**Crystals that contain nitrogen: volume per atom, density of states near the Fermi level, Fermi velocity and density**

For 6 crystals that contain nitrogen, the volume per atom, density of states near the Fermi level, Fermi velocity and density were calculated with PBE using the unnamed plane-wave code, and the results are given below.

| crystal | structure | volume per atom (Å³) | DOS within 0.2 eV of the Fermi level (states/eV per atom) | mean Fermi velocity (×10⁵ m/s) | density (g/cm³) |
|---|---|---|---|---|---|
| Cu2HN | R3m | 10.032 | 0.183 | 2.0 | 5.880 |
| GaN | WC type | 10.318 | 0.269 | 5.0 | 6.738 |
| TaNbCN | R3m | 11.128 | 0.292 | 7.7 | 11.187 |
| ZrNbN2 | P4/mmm | 11.449 | 0.456 | 8.2 | 7.692 |
| ZrTaN2 | P-3m1 | 11.704 | 0.435 | 4.8 | 10.648 |
| Ag2HN | R3m | 13.802 | 0.200 | 2.0 | 6.941 |

At the upper end of the range of density lies TaNbCN with 11.187 g/cm³. At the lower end lies Cu2HN with 5.880 g/cm³. Crystals with a higher density of states near the Fermi level tend to have a higher density as well. One deviation is found for ZrNbN2 and TaNbCN. The density of states near the Fermi level is 0.456 states/eV per atom for ZrNbN2 and 0.292 states/eV per atom for TaNbCN, while the density is 7.692 g/cm³ and 11.187 g/cm³, so the density of ZrNbN2 is lower despite its higher density of states near the Fermi level.